GPAW 26.7.0 calculations with GLLB-SC gave the effective hole mass and band gap of the 19 crystals that contain silicon set out in the table. The crystal structures had been relaxed beforehand with r2SCAN. The mean atomic mass given in the table is simply taken from the formula of each crystal.

\begin{tabular}{lrrrr}
\hline
crystal & structure & mean atomic mass (u) & hole mass (mₑ) & band gap (eV) \\
\hline
SiSn & zinc blende & 73.4 & 0.114 & 0.984 \\
Si5Ge6Sn & Pm & 57.9 & 0.145 & 0.569 \\
Si11Ge5 & Pm & 42.0 & 0.182 & 0.813 \\
Si4GeSn & Imm2 & 50.6 & 0.188 & 0.465 \\
Si8Ge3Sn & C2 & 46.8 & 0.206 & 0.809 \\
Si5Sn & P3m1 & 43.2 & 0.207 & 0.305 \\
Si9Ge & I-4 & 32.5 & 0.228 & 1.013 \\
Si22SnC & Amm2 & 31.2 & 0.267 & 0.729 \\
SiC & zinc blende & 20.0 & 0.508 & 2.498 \\
Zn4SiGeSn2N8 & P1 & 44.5 & 0.508 & 2.341 \\
TiSiC2 & P6\_3mc & 25.0 & 0.847 & 1.996 \\
Si3GeO8 & Pmmm & 23.7 & 1.418 & 6.603 \\
HfSi4GeN8 & Pm & 34.0 & 1.518 & 4.940 \\
TiSiO4 & P-3m1 & 23.3 & 1.597 & 5.620 \\
Si3SnO8 & Cmmm & 27.6 & 1.613 & 6.156 \\
Si3Ge3N8 & P31c & 29.6 & 1.617 & 5.555 \\
SiSn3O8 & P2/m & 42.7 & 1.795 & 3.651 \\
BaSi6N8 & Imm2 & 27.9 & 2.016 & 5.689 \\
HfTiSi2O8 & Pmmm & 34.2 & 2.416 & 3.522 \\
\hline
\end{tabular}

Taken across the table, the crystals with the larger band gap mostly show the larger effective hole mass too. Si3GeO8 goes against this: its band gap is larger than that of HfTiSi2O8 (6.603 eV against 3.522 eV), yet its effective hole mass is smaller (1.418 mₑ against 2.416 mₑ). SiSn and Si5Sn are a further exception: SiSn has the larger band gap (0.984 eV against 0.305 eV), yet its effective hole mass is smaller, at 0.114 mₑ against 0.207 mₑ. Effective hole mass runs from 0.114 mₑ for SiSn up to 2.416 mₑ for HfTiSi2O8. The 5 crystals that contain oxygen have a mean effective hole mass of 1.768 mₑ, against 0.611 mₑ for the others.